This table lists the Young's modulus and volume per atom of 14 crystals that contain carbon. All values were calculated with SevenNet-l3i5 in SevenNet.

| crystal | structure | Young's modulus (GPa) | volume per atom (Å³) |
|---|---|---|---|
| GeSnC14 | P-4m2 | 426.1 | 7.60 |
| HfNbC2 | Pmmn | 413.1 | 11.95 |
| HfTa2C3 | I4/mmm | 411.8 | 11.67 |
| Ta2NbC3 | C2/m | 408.7 | 11.32 |
| VC | rock salt | 389.4 | 9.01 |
| Zr3HfNb2C3N3 | P31m | 346.0 | 12.14 |
| Ti2Ta5SiC6 | R3m | 295.3 | 11.79 |
| TaMoAsC | P3m1 | 202.4 | 13.78 |
| Hf3W3Si2C4 | P3m1 | 200.1 | 13.37 |
| SiGe2CN4O2 | P1 | 188.9 | 11.46 |
| NbVC | P3m1 | 187.9 | 12.76 |
| TiMoC | R3m | 167.1 | 12.68 |
| Si11C | P3m1 | 119.8 | 18.81 |
| Mg2Se3C2O3 | C2 | 22.5 | 20.36 |

The volume per atom and the Young's modulus mostly move in opposite directions here. Where the volume per atom is larger, the Young's modulus is usually lower. Compare Zr3HfNb2C3N3 with SiGe2CN4O2. The volume per atom is 12.14 Å³ for Zr3HfNb2C3N3 and 11.46 Å³ for SiGe2CN4O2. By the tendency, you would expect the opposite of what we find: the Young's modulus of Zr3HfNb2C3N3 is higher, 346.0 GPa against 188.9 GPa.